**Table of product of resistivity and mean free path, lattice parameter a and Drude plasma energy for crystals of space group P-6m2 that contain ruthenium**

The table lists the product of resistivity and mean free path, lattice parameter a and Drude plasma energy of 15 crystals of space group P-6m2 that contain ruthenium, calculated with r2SCAN in the unnamed code.

```
crystal  resistivity × mean free path (×10⁻¹⁶ Ω m²)  a (Å)  Drude plasma energy (eV)
CuRu5                                          6.09   2.69                      6.74
RhRu5                                          5.01   2.71                      7.93
IrRu5                                          5.05   2.71                      8.26
IrRu3                                          5.31   2.71                      8.05
PtRu5                                          5.56   2.72                      7.29
Ru5Mo                                          5.59   2.72                      7.26
Ru3Mo                                          5.61   2.73                      7.10
AlRu5                                          7.64   2.73                      5.95
VRuN2                                          7.24   2.78                      5.07
TiTaRu2                                        8.52   2.92                      5.21
NbRuN2                                         7.77   2.94                      4.28
VRuGe                                          8.94   4.16                      5.20
RuMoGe                                        13.99   4.23                      4.86
TaRuGe                                         9.86   4.26                      5.81
NbRuGe                                        10.34   4.27                      5.56
```

- Of all entries, IrRu5 has the highest Drude plasma energy, at 8.26 eV, and NbRuN2 the lowest, at 4.28 eV.
- A tendency is seen for the Drude plasma energy to be lower where the product of resistivity and mean free path is larger.
- An exception to this tendency is TaRuGe: its product of resistivity and mean free path is larger than that of VRuN2 (9.86 ×10⁻¹⁶ Ω m² against 7.24 ×10⁻¹⁶ Ω m²), yet its Drude plasma energy is higher (5.81 eV against 5.07 eV).
- AlRu5 and NbRuN2 have nearly the same product of resistivity and mean free path (7.64 ×10⁻¹⁶ Ω m² and 7.77 ×10⁻¹⁶ Ω m²), but clearly different values of the Drude plasma energy (5.95 eV and 4.28 eV).
- The average Drude plasma energy differs between the 4 crystals that contain germanium (5.36 eV) and the rest of the table (6.65 eV).
- When one element is exchanged for the next heavier member of its group, as in VRuGe 5.20 eV, NbRuGe 5.56 eV, TaRuGe 5.81 eV, the Drude plasma energy rises each time.